# Computed elastic constant C44 and mean nearest-neighbour distance of some crystals with the rock-salt structure

The table below lists the elastic constant C44 and mean nearest-neighbour distance of 13 crystals with the rock-salt structure, as calculated with PET-OMAD-S in UPET.

```
crystal,C44 (GPa),mean nearest-neighbour distance (Å)
TaB,140.2,2.2844
CaO,73.1,2.3832
CdO,48.1,2.3488
YP,40.4,2.8014
LiH,37.8,1.9831
SnP,30.2,2.7553
CaSe,24.8,2.9339
ScBi,22.4,2.9681
GeS,19.7,2.6702
GeSe,17.1,2.7806
ZrS,17.1,2.5823
KI,3.0,3.5032
CsI,1.7,3.8156
```

Of all the crystals listed, TaB has the highest elastic constant C44 (140.2 GPa) and CsI the lowest (1.7 GPa). By and large, the mean nearest-neighbour distance falls as the elastic constant C44 rises in this table, so that a higher elastic constant C44 usually means a smaller mean nearest-neighbour distance. The tendency has exceptions. One is YP, which has a higher elastic constant C44 than ZrS (40.4 GPa against 17.1 GPa) but a mean nearest-neighbour distance of 2.8014 Å, larger than the 2.5823 Å of ZrS.